## Computed formation energy, bulk modulus and shear modulus across crystals that contain phosphorus

Calculations with SevenNet-0 in SevenNet gave the formation energy, bulk modulus and shear modulus shown here. The set covers 13 crystals that contain phosphorus. The column of mean atomic mass needs no calculation. The formula fixes it.

```
crystal             mean atomic mass (u)  formation energy (eV/atom)  bulk modulus (GPa)  shear modulus (GPa)
TaNb5As2P4 (Imm2)                  76.60                       -0.83                 175                 62.3
Ta3Nb3As2P4 (Pmm2)                 91.28                       -0.79                 171                 61.1
Co2As2PCl (P2_1)                   55.69                       -0.32                  93                 47.6
AlGa2AsP2 (Cm)                     50.55                       -0.48                  75                 32.2
Al2Ga4As3P3 (Cm)                   54.21                       -0.45                  71                 31.0
AlGaInP3 (Imm2)                    50.74                       -0.42                  72                 30.2
Al2GaIn2P5 (R3m)                   50.82                       -0.40                  71                 29.5
Ga4SbAsP2 (P-42m)                  67.19                       -0.31                  61                 25.6
In2AsP (R3m)                       83.88                       -0.22                  50                 22.2
InBP2 (P3m1)                       46.89                        0.13                  72                 21.9
AlIn4BiP4 (Cm)                     81.91                       -0.19                  49                 20.8
KBa4P3O (I4/mcm)                   77.48                       -1.29                  28                 13.2
CuPTe2 (P-4m2)                     87.43                        0.07                  39                  5.9
```

In most cases, where the shear modulus is higher, the bulk modulus is higher. Compare Al2Ga4As3P3 and InBP2. Al2Ga4As3P3 has the higher shear modulus, 31.0 GPa against 21.9 GPa. Its bulk modulus, 71 GPa, is still lower than the 72 GPa of InBP2.